### Values of band gaps for crystals of space group Amm2 that contain oxygen

The band gaps shown here for 13 crystals of space group Amm2 that contain oxygen come from SCAN calculations run in VASP. Before these calculations, all structures had been relaxed with PBEsol. The mean atomic mass isn't a calculated result. It follows directly from the formula.

```
crystal       band gap (eV)  mean atomic mass (u)
Ba2Sr2RhIrO8          0.000                    62
Ba2TaBiO6             0.670                    76
Sr2ZrPbO6             1.160                    57
VPb2AsO6              1.325                    64
MgZn3O4               1.681                    36
KLaTi2O6              2.298                    37
HfTiPb2O6             2.649                    74
Mg2CrMoO8             2.836                    27
Mg2CrWO8              2.845                    34
KScTi2O6              2.858                    28
Zr2HfGeO8             2.959                    47
ZrSn2Pb3O9            3.071                    73
SrHfO3                4.309                    63
```

Knowing the mean atomic mass of a crystal here doesn't tell you much about its band gap.